# Table of formation energy, volume per atom and density for crystals of space group Cmc2_1

Calculated values of formation energy, volume per atom and density for 10 crystals of space group Cmc2_1 follow. Method: r2SCAN. Program: unnamed code.

```
crystal	formation energy (eV/atom)	volume per atom (Å³)	density (g/cm³)
Ag2SnTe3	-0.1546	33.7	5.90
Ag2GeTe3	-0.0867	31.4	5.92
Ag2SiTe3	-0.1008	30.5	5.69
CdHg2S3	-0.4243	25.8	6.53
Ge2Sb2O	-0.2716	25.8	5.22
In3As2N	-0.2223	23.3	6.05
Hf2N2O	-2.2181	20.1	6.64
ZnPbF4	-2.5760	13.9	6.95
Al2InN3	-1.0635	11.9	4.92
TaNbN2	-1.3357	10.8	11.59
```

The formation energy is highest for Ag2GeTe3 and lowest for ZnPbF4, at -0.0867 eV/atom and -2.5760 eV/atom. Where the volume per atom is larger, the formation energy is mostly higher as well. The tendency fails for Hf2N2O compared with Al2InN3: volume per atom 20.1 Å³ against 11.9 Å³, yet formation energy -2.2181 eV/atom against -1.0635 eV/atom, so its formation energy is lower despite its larger volume per atom. The formation energy shows no steady trend down the group: Ag2SiTe3 -0.1008 eV/atom, Ag2GeTe3 -0.0867 eV/atom, Ag2SnTe3 -0.1546 eV/atom.